### Table: density, band gap and density of states near the Fermi level of crystals that contain indium

Below are density, band gap and density of states near the Fermi level of 10 crystals that contain indium. All values come from r2SCAN calculations run in VASP.

```
crystal,density (g/cm³),band gap (eV),DOS within 0.2 eV of the Fermi level (states/eV per atom)
In2Ni6BiSb (Pmm2),9.58,0.000,0.6
K2In2TeSO2 (Pmm2),3.88,0.000,0.2
Ba3Zr3In2C2 (P-4m2),6.00,0.000,0.5
YIn3Te4 (I422),6.62,0.000,0.4
InAuSb2 (P3m1),7.28,0.000,0.5
In2CuAuSn4 (P-3m1),8.01,0.000,0.3
Li5In4 (P-3m1),4.76,0.000,0.2
Na3InO2 (Pmmm),3.52,0.000,0.2
InCuGe2O6 (R3),6.47,0.000,0.4
InB2As3 (P3m1),5.40,0.000,0.3
```

The density spans 3.52 g/cm³ (Na3InO2) to 9.58 g/cm³ (In2Ni6BiSb). Crystals with a higher density mostly have a higher density of states near the Fermi level.

In2CuAuSn4 and Ba3Zr3In2C2 run against this: In2CuAuSn4 has the higher density (8.01 g/cm³ against 6.00 g/cm³), yet its density of states near the Fermi level is lower, 0.3 states/eV per atom against 0.5 states/eV per atom. The 3 crystals that contain oxygen have a mean density of 4.62 g/cm³. The others average 6.81 g/cm³. Caveat: the calculations say nothing on whether all these crystals can be made, and some are paper crystals only.